Calculations with PBE in GPAW gave the ionisation energy and band gap of 7 films with (110) faces that contain carbon, which are listed in the table. All structures were taken from prior relaxations with PBEsol.

| crystal | crystal structure | film | ionisation energy (eV) | band gap (eV) |
|---|---|---|---|---|
| SnC(110) | zinc blende | 3.6 Å, H-capped | 4.9 | 3.2 |
| Li4PC2N3(110) | Amm2 | 6.0 Å | 4.7 | 3.0 |
| C(110) | diamond | 7.5 Å, H-capped | 3.2 | 2.1 |
| NaC(110) | I4_1/acd | 4.7 Å | 4.6 | 3.7 |
| TiC(110) | zinc blende | 6.7 Å | 3.7 | 0.3 |
| BC2N(110) | P222_1 | 10.2 Å | 5.5 | 0.3 |
| SiC(110) | zinc blende | 9.2 Å, H-capped | 5.1 | 2.0 |

BC2N(110) had the highest ionisation energy, at 5.5 eV, and C(110) the lowest, at 3.2 eV. Across the entries, the ionisation energy and the band gap varied without a clear pattern between them.